Calculated formation energy and effective electron mass for crystals that contain phosphorus

Calculations with PBE in VASP 6.6.1 supplied the formation energy and effective electron mass for the 11 crystals that contain phosphorus listed here.

```
crystal       structure  formation energy (eV/atom)  electron mass (mₑ)
Al2Ga3SbAs3P         Cm                       −0.34                 0.1
Ga3AsP2           I-4m2                       −0.39                 0.1
AlGa2As2P         I-4m2                       −0.41                 0.1
AlGa2InP4            Pm                       −0.40                 0.1
AlGaInP3           P3m1                       −0.39                 0.1
Ge3Sn3P6N2          P-6                        0.10                 0.2
Al3GaIn2P5N        P31m                       −0.41                 0.2
Al7GaAs4P4         Pmm2                       −0.53                 0.3
Cd2P2O7            C2/m                       −1.91                 0.4
CaBPF10           P-62m                       −3.00                 0.8
KScPBr              R3m                       −1.29                 1.4
```

The spread in formation energy is bounded by CaBPF10, at −3.00 eV/atom, and Ge3Sn3P6N2, at 0.10 eV/atom. Broadly speaking, formation energy and effective electron mass move in opposite directions in this table. The trend fails for Ge3Sn3P6N2 against AlGa2As2P: Ge3Sn3P6N2 leads in formation energy (0.10 eV/atom against −0.41 eV/atom), but its effective electron mass is larger (0.2 mₑ against 0.1 mₑ). Averaged over the 7 crystals that contain gallium, the formation energy is −0.41 eV/atom. For the remainder, the average is −1.52 eV/atom.